## Band gap, surface energy and mean nearest-neighbour distance for a set of films that contain cadmium

The table below holds the band gap, surface energy and mean nearest-neighbour distance for 6 films that contain cadmium. All values are computed with PBE in CP2K.

| crystal | crystal structure | film | band gap (eV) | surface energy (J/m²) | mean nearest-neighbour distance (Å) |
|---|---|---|---|---|---|
| CdSe(001) | rock salt | 17.2 Å | 0.000 | 0.228 | 2.821 |
| Cd2HgTe2Se(100) | I-4m2 | 9.2 Å | 0.910 | 0.176 | 2.745 |
| Al4Cd(10-11) | R-3m | 7.5 Å | 0.000 | 0.680 | 2.756 |
| ZnCdO2(110) | P4/mmm | 11.5 Å | 0.000 | 0.378 | 2.216 |
| CdPtPb(100) | P4/nmm | 7.1 Å | 0.000 | 0.534 | 2.797 |
| Cd2AsCl(11-20) | P3m1 | 6.7 Å | 1.041 | 0.148 | 2.598 |

Of all the crystals here, Al4Cd(10-11) has the highest surface energy (0.680 J/m²) and Cd2AsCl(11-20) the lowest surface energy (0.148 J/m²). The band gap and the surface energy tend to run against each other: where the band gap is larger, the surface energy is mostly lower.